The following table gives calculated values for 9 crystals of two elements: the volume per atom and band gap, obtained with PBEsol+D3(BJ) in the unnamed code. The mean atomic mass is simply worked out from the formula, not obtained from the calculations.

```
crystal              mean atomic mass (u)  volume per atom (Å³)  band gap (eV)
HgTe (P3_121)                         164                 27.87            0.2
In3Sb (Cu3Au type)                    117                 24.98            0.0
In3Se (P4mm)                          106                 24.14            0.0
In3Se (Cu3Au type)                    106                 24.14            0.0
HfS2 (CdI2 type)                       81                 20.26            0.5
As2Se (I4_1/amd)                       76                 20.18            0.0
MoS2 (R3m)                             53                 16.21            0.6
SiC (zinc blende)                      20                 10.16            1.2
Li2S (antifluorite)                    15                 14.23            3.1
```

No crystal in the table has a volume per atom above that of HgTe, which is 27.87 Å³, and none has one below that of SiC, which is 10.16 Å³. Crystals with a higher mean atomic mass tend to have a larger volume per atom as well, though not without exception. The trend does not hold for SiC and Li2S. Although SiC has the higher mean atomic mass, 20 u compared with 15 u, its volume per atom of 10.16 Å³ is smaller than that of Li2S, 14.23 Å³. Averaged over the 3 crystals that contain indium, the volume per atom comes to 24.42 Å³, compared with 18.15 Å³ for the rest.